# Degree of spin polarisation near the Fermi level and Fermi velocity: results for crystals that contain rhodium

The table below lists degree of spin polarisation near the Fermi level and Fermi velocity for 6 crystals that contain rhodium, calculated with r2SCAN+rVV10 in VASP. Structural relaxation was done separately, with PBEsol, before these runs.

```
crystal            degree of spin polarisation (%)  mean Fermi velocity (×10⁵ m/s)
Fe3Rh (Fm-3m)                                36.74                           5.719
CoPtRhRu (P4mm)                              25.31                           3.958
Co3Rh (P-6m2)                                60.28                           3.887
Ni2Rh (CdI2 type)                            63.92                           3.767
Co2Rh (CdI2 type)                            68.99                           3.663
AlFePtRh (Pmmm)                              72.76                           3.325
```

Of all entries, AlFePtRh shows the highest degree of spin polarisation near the Fermi level and CoPtRhRu the lowest: 72.76 % against 25.31 %. Fermi velocity generally runs against degree of spin polarisation near the Fermi level: crystals whose degree of spin polarisation near the Fermi level is higher mostly have a lower Fermi velocity. Fe3Rh and CoPtRhRu run against this tendency. Fe3Rh has the higher degree of spin polarisation near the Fermi level, 36.74 % against 25.31 %, yet its Fermi velocity is higher: 5.719 ×10⁵ m/s against 3.958 ×10⁵ m/s.